Crystals that contain magnesium: formation energy and shear modulus

For 11 crystals that contain magnesium, the formation energy and shear modulus were calculated in MACE at the MACE-MPA-0 level and are listed in the table.

| crystal | formation energy (eV/atom) | shear modulus (GPa) |
|---|---|---|
| MgZn2CdO4 (I4/mmm) | -1.651 | 60.5 |
| CaMgZr2P4 (P4/mmm) | -0.986 | 54.1 |
| Mg2Zn3O5 (R3m) | -2.040 | 44.2 |
| Mg2Zn2CdO5 (Imm2) | -1.942 | 36.3 |
| Mg2Zn3CdSe6 (P3m1) | -0.874 | 19.6 |
| MgAl2Ga (I-4m2) | -0.018 | 19.3 |
| CaMg4Zr (P-6m2) | 0.038 | 18.8 |
| MgZn2HgSe4 (Pmm2) | -0.714 | 18.6 |
| MgZn3Hg2Se6 (P1) | -0.629 | 18.4 |
| Mg6Si2SO (C2/m) | -0.679 | 12.0 |
| MgGeSbAs (P1) | -0.120 | 9.2 |

There is a general tendency for the shear modulus to be lower in crystals where the formation energy is higher. MgAl2Ga goes against this tendency. Its formation energy is higher than that of Mg6Si2SO (-0.018 eV/atom against -0.679 eV/atom), yet its shear modulus is higher (19.3 GPa against 12.0 GPa). Averaged over the 4 crystals that contain oxygen, the formation energy is -1.578 eV/atom. For the rest it is -0.472 eV/atom. Of all entries, CaMg4Zr reaches the highest formation energy with 0.038 eV/atom, while Mg2Zn3O5 stays at -2.040 eV/atom, the lowest value listed.